Table of minimum direct gap and refractive index for crystals of two elements

For 11 crystals of two elements I have put together the minimum direct gap and refractive index below. None of these numbers are measured. They come from LDA calculations run in Quantum ESPRESSO 7.5. The crystal structures themselves had been relaxed beforehand with a different method, PBEsol. The mean atomic mass is not a result of the calculations. It follows directly from the formula.

```
crystal  structure  minimum direct gap (eV)  long-wavelength refractive index  mean atomic mass (u)
Cs2O          R-3m                     1.40                               2.2                  93.9
La2O3       P6/mmm                     1.86                               1.9                  65.2
SrS      rock salt                     2.70                               2.2                  59.8
MgS      rock salt                     3.60                               2.4                  28.2
TiO2        rutile                     1.81                               2.8                  26.6
LiCl     rock salt                     6.22                               1.8                  21.2
Si3N4        Fd-3m                     3.30                               2.3                  20.0
Si3N4        I-43d                     4.09                               2.2                  20.0
CO2       P4_12_12                     6.62                               1.8                  14.7
LiF      rock salt                     9.03                               1.4                  13.0
BeO      rock salt                     8.78                               1.9                  12.5
```

The refractive index is highest for TiO2 (2.8) and lowest for LiF (1.4). As a rough guide, the crystals whose refractive index is higher are mostly the ones whose minimum direct gap is smaller. The tendency does not hold for MgS and Cs2O. Although MgS has a higher refractive index (2.4 against 2.2), its minimum direct gap (3.60 eV) is larger than that of Cs2O (1.40 eV).